This table shows the lattice parameter c and density of 8 crystals of space group P4mm. None of the values is measured: all were calculated in GPAW 26.7.0 with MS2.

| crystal | c (Å) | density (g/cm³) |
|---|---|---|
| TiTaCo9W | 10.67 | 11.6 |
| TiTaNbCo9 | 10.71 | 10.3 |
| LaCeTa2Se2 | 9.73 | 8.7 |
| LaCeTa2SeS | 9.73 | 8.5 |
| LaCeTa2S2 | 9.46 | 8.3 |
| ScAl2InN4 | 8.57 | 5.4 |
| ScAl2GaN4 | 8.36 | 4.9 |
| YScAl2N4 | 8.54 | 4.6 |

Crystals with a higher density tend to have a larger lattice parameter c as well. An exception is TiTaCo9W. Its density (11.6 g/cm³) is higher than that of TiTaNbCo9 (10.3 g/cm³), while its lattice parameter c (10.67 Å) is smaller than that of TiTaNbCo9 (10.71 Å). Of all the crystals listed, TiTaNbCo9 has the largest lattice parameter c, at 10.71 Å. The smallest lattice parameter c belongs to ScAl2GaN4, at 8.36 Å.